Values of band gap and c/a ratio for crystals of space group R-3 that contain oxygen

Below are 7 crystals of space group R-3 that contain oxygen. Their band gap and c/a ratio come from calculations with PBEsol, run in the unnamed code.

```
crystal	band gap (eV)	c/a
CdTiO3	3.0	2.830
Al2O3	5.8	2.793
MgSnO3	2.7	2.672
ZnSnO3	1.4	2.642
TiZnO3	3.1	2.731
Ba2TaBiO6	2.5	2.403
TiGeO3	1.1	3.968
```

The band gap is largest for Al2O3 (5.8 eV) and smallest for TiGeO3 (1.1 eV). The band gap and the c/a ratio show no clear relation in this table.